The table below lists the electron affinity, band gap and ionisation energy of 10 films that contain boron, all calculated at the r2SCAN level with VASP 6.6.1. The geometries used here are those obtained from an earlier relaxation with PBEsol.

| crystal | crystal structure | film | electron affinity (eV) | band gap (eV) | ionisation energy (eV) |
|---|---|---|---|---|---|
| AlBN2(11-20) | R3m | 8.5 Å | 2.23 | 2.961 | 5.195 |
| Al5Ga3B2N10(11-20) | – | 8 Å, B at the surface | 2.83 | 2.673 | 5.500 |
| Al3In2B5N10(11-20) | – | 7 Å, In at the surface | 3.18 | 0.930 | 4.115 |
| B4PN3(11-20) | P3m1 | 6.7 Å | 3.53 | 1.286 | 4.813 |
| In2BSb3(100) | Imm2 | 4.2 Å | 3.85 | 1.066 | 4.914 |
| AlB2Sb2As(11-20) | P3m1 | 3.8 Å | 4.02 | 1.284 | 5.305 |
| B2SbAs(11-20) | R3m | 3.5 Å | 4.04 | 1.293 | 5.332 |
| InBAsP(11-20) | P3m1 | 7.4 Å | 4.08 | 0.951 | 5.032 |
| B4As3N(110) | – | 14 Å, N at the surface | 4.55 | 0.166 | 4.712 |
| B2PN(11-20) | R3m | 7.2 Å | 4.71 | 0.441 | 5.150 |

The extremes of electron affinity are found in B2PN(11-20) (4.71 eV) and AlBN2(11-20) (2.23 eV). A larger electron affinity tends to go with a smaller band gap in this table. Compare B2SbAs(11-20) with Al3In2B5N10(11-20). With 4.04 eV against 3.18 eV, B2SbAs(11-20) has a larger electron affinity, yet its band gap of 1.293 eV is larger than the 0.930 eV of Al3In2B5N10(11-20). For the other crystals the mean electron affinity is 4.13 eV, while for the 4 that contain aluminium it is 3.06 eV.